## Densities of states near the Fermi level for a set of crystals of the CdI2 type

The table lists 8 crystals of the CdI2 type together with their densities of states near the Fermi level, calculated with PBE in GPAW 26.7.0. The geometries on which these values rest were obtained by relaxation with PBEsol. Unlike the other columns, the mean atomic mass is obtained from the formula and not from calculation.

```json
[
  {"crystal": "PtTe2", "mean atomic mass (u)": 150, "DOS within 0.2 eV of the Fermi level (states/eV per atom)": 0.43},
  {"crystal": "HfTe2", "mean atomic mass (u)": 145, "DOS within 0.2 eV of the Fermi level (states/eV per atom)": 0.30},
  {"crystal": "Ta2C", "mean atomic mass (u)": 125, "DOS within 0.2 eV of the Fermi level (states/eV per atom)": 0.23},
  {"crystal": "PdTe2", "mean atomic mass (u)": 121, "DOS within 0.2 eV of the Fermi level (states/eV per atom)": 0.48},
  {"crystal": "ZrTe2", "mean atomic mass (u)": 115, "DOS within 0.2 eV of the Fermi level (states/eV per atom)": 0.34},
  {"crystal": "NiTe2", "mean atomic mass (u)": 105, "DOS within 0.2 eV of the Fermi level (states/eV per atom)": 0.52},
  {"crystal": "VTe2", "mean atomic mass (u)": 102, "DOS within 0.2 eV of the Fermi level (states/eV per atom)": 0.68},
  {"crystal": "Ag2F", "mean atomic mass (u)": 78, "DOS within 0.2 eV of the Fermi level (states/eV per atom)": 0.12}
]
```

No systematic dependence of the mean atomic mass on the density of states near the Fermi level can be discerned among the crystals listed. The density of states near the Fermi level ranges from 0.12 states/eV per atom for Ag2F to 0.68 states/eV per atom for VTe2.